Here we present formation energy, band gap and volume per atom for 9 crystals that contain titanium, all calculated with BLYP in SIESTA 5.4.2.

```
crystal,formation energy (eV/atom),band gap (eV),volume per atom (Å³)
TiMn4Al8 (I4/mmm),-0.30,0.0,14.55
ZrTiW2C4 (C2/m),-0.55,0.0,11.45
Ti3Ta2Ru5 (P2/m),-0.62,0.0,15.80
TiMo3N4 (P2/m),-0.85,0.0,10.45
MgTiN2 (P3m1),-1.52,1.5,11.50
HfTi2Pb3O9 (Cmmm),-2.54,2.2,13.66
ZrTiPb2O6 (R3m),-2.64,2.8,14.38
TiVO4 (Cmmm),-2.87,0.0,10.66
MgTi2O5 (Pmmn),-3.13,3.0,13.01
```

In this set, the formation energy spans -3.13 eV/atom (MgTi2O5) to -0.30 eV/atom (TiMn4Al8). As a general tendency, the formation energy is lower in crystals whose band gap is larger. The trend does not hold for MgTiN2 and TiVO4. Although MgTiN2 has the larger band gap (1.5 eV versus 0.0 eV), its formation energy of -1.52 eV/atom is higher than the -2.87 eV/atom of TiVO4. The 4 crystals that contain oxygen have a mean formation energy of -2.79 eV/atom, compared with -0.77 eV/atom for the rest. Calculations with BLYP typically underestimate band gaps compared with measurement. As is usual for BLYP, volumes are slightly larger than measured and densities slightly lower.